Here are the change in volume per atom and distance to the site's neighbours of 15 point defects in crystals that contain nickel. None of these values is taken from experiment: each comes from my own PET-OMat-S calculation in UPET.

```
crystal      crystal structure                                                             defect  change in volume (%)  mean distance to neighbours (Å)
NiF2                    rutile                                         Al-doped, cell of 24 atoms                 -2.76                           1.8525
MgNi3C                   Pm-3m                                          B-doped, cell of 35 atoms                  0.58                           1.9505
NiMoO4                    P2/c                                         Cr-doped, cell of 24 atoms                 -0.18                           2.0306
AlNi3               Cu3Au type                                         Fe-doped, cell of 32 atoms                  0.53                           2.5248
CaZnNiP2                 I-4m2                                         Pt-doped, cell of 25 atoms                  3.32                           2.5412
Ni3PtSi2Ge2               Amm2                                                           12.5% Sb                  2.01                           2.5433
ZrNi2              cubic Laves                                         Pt-doped, cell of 24 atoms                  1.69                           2.5435
Ni                         hcp                                                           6.25% Pt                  3.22                           2.5456
Ni3Si                   P4/mmm                      25% Sb, +2% biaxial strain in the (001) plane                  3.29                           2.5675
Ga5Ni                   I4/mcm                                         Co-doped, cell of 24 atoms                 -0.61                           2.5718
MnFe2Ni5Pd4               Pmm2                                                              5% Co                 -0.01                           2.5871
NiRuSi2                   P2_1                                                             25% Fe                 -2.37                           2.5959
FeCoNiPt                  Pmmm                                                           12.5% Al                  0.70                           2.6343
Ni2Pt2Si3Ge               P4mm  Ga-doped, −2% biaxial strain in the (001) plane, cell of 32 atoms                  0.46                           2.6624
Al6NiPt3                  P3m1                                                           16.7% Hg                  5.36                           2.6757
```

No clear tendency links the change in volume per atom to the distance to the site's neighbours among these crystals. The distance to the site's neighbours is nearly the same for Ni3Si with 25% Sb and NiRuSi2 with 25% Fe (2.5675 Å and 2.5959 Å), yet their changes in volume per atom differ clearly: 3.29 % and -2.37 %.